Calculated band gap, mean nearest-neighbour distance, formation energy and density for crystals of space group Pnma that contain germanium

Entries: 8 crystals of space group Pnma that contain germanium. Columns: band gap, mean nearest-neighbour distance, formation energy and density, as calculated with PBEsol in GPAW 26.7.0.

<table>
<tr><th>crystal</th><th>band gap (eV)</th><th>mean nearest-neighbour distance (Å)</th><th>formation energy (eV/atom)</th><th>density (g/cm³)</th></tr>
<tr><td>K3LiGe4</td><td>1.13</td><td>2.89</td><td>-0.25</td><td>3.003</td></tr>
<tr><td>Na3LiGe4</td><td>0.93</td><td>2.77</td><td>-0.19</td><td>3.281</td></tr>
<tr><td>Rb3LiGe4</td><td>0.98</td><td>2.95</td><td>-0.25</td><td>3.667</td></tr>
<tr><td>Cs3LiGe4</td><td>1.09</td><td>2.99</td><td>-0.28</td><td>4.245</td></tr>
<tr><td>TiGe</td><td>0.00</td><td>2.55</td><td>-0.68</td><td>6.393</td></tr>
<tr><td>MoSiGe</td><td>0.00</td><td>2.54</td><td>-0.37</td><td>7.378</td></tr>
<tr><td>ZrGe</td><td>0.00</td><td>2.68</td><td>-0.91</td><td>7.430</td></tr>
<tr><td>IrGe</td><td>0.00</td><td>2.48</td><td>-0.34</td><td>14.260</td></tr>
</table>

As a rule, though not without exceptions, a crystal with a larger mean nearest-neighbour distance also has a larger band gap. Rb3LiGe4 and K3LiGe4 run against this: Rb3LiGe4 has the larger mean nearest-neighbour distance (2.95 Å against 2.89 Å), yet its band gap is smaller, 0.98 eV against 1.13 eV. The 4 crystals that contain lithium have a mean band gap of 1.03 eV. The others average 0.00 eV.